The band gap and ionisation energy given here for 9 films that contain selenium were calculated, with PBE as the method and GPAW 26.7.0 as the code. The relaxation of the structures was carried out with r2SCAN, before the calculations reported here.

```
crystal	crystal structure	film	band gap (eV)	ionisation energy (eV)
SnSe(001)	rock salt	9.0 Å	0.303	3.97
SnPbTeSe(100)	P4/nmm	6.6 Å	0.334	4.30
PbSe(110)	rock salt	13.2 Å	0.920	4.40
GeSnSeS(11-20)	R3m	8.0 Å	0.926	4.59
TlSe(101)	I4/mcm	8.1 Å	0.926	4.85
Pb2SeS(11-20)	R-3m	8.6 Å	1.205	4.40
MgCd2Te2Se(010)	Cm	6.7 Å	1.841	5.55
Zn2BeSeS2(010)	Imm2	22.2 Å	2.636	5.84
MgCdSeS(11-20)	P3m1	4.2 Å	2.908	6.37
```

The band gap and the ionisation energy broadly follow each other in this table: where one is larger, the other is mostly higher. An example that does not fit is Pb2SeS(11-20), whose band gap (1.205 eV) is larger than that of GeSnSeS(11-20) (0.926 eV), although its ionisation energy (4.40 eV) is lower than that of GeSnSeS(11-20) (4.59 eV). Averaged over the 3 crystals that contain tin, the band gap is 0.521 eV. For the rest it is 1.739 eV.